### Table of mean nearest-neighbour distance and band gap for crystals of space group I4mm that contain oxygen

The table lists mean nearest-neighbour distance and band gap for 7 crystals of space group I4mm that contain oxygen, calculated with PBEsol in GPAW.

| crystal | mean nearest-neighbour distance (Å) | band gap (eV) |
|---|---|---|
| ZrSnPb2O6 | 2.1339 | 2.26 |
| HfSnPb2O6 | 2.1366 | 2.31 |
| WMoO5 | 1.8621 | 0.00 |
| TiSnPb2O6 | 2.0730 | 2.40 |
| CaCuSnO4 | 2.0429 | 0.00 |
| CuSnO2 | 2.0443 | 0.00 |
| BaSrTi2O6 | 2.0880 | 1.83 |

Along TiSnPb2O6 2.40 eV, ZrSnPb2O6 2.26 eV, HfSnPb2O6 2.31 eV, where one element descends its group, the band gap does not change monotonically. Where the mean nearest-neighbour distance is larger, the band gap is mostly larger as well. Compared with TiSnPb2O6, ZrSnPb2O6 has the larger mean nearest-neighbour distance (2.1339 Å against 2.0730 Å), yet its band gap of 2.26 eV is smaller than the 2.40 eV of TiSnPb2O6. Averaged over the 3 crystals that contain lead, the band gap is 2.32 eV. Over the others it is 0.46 eV.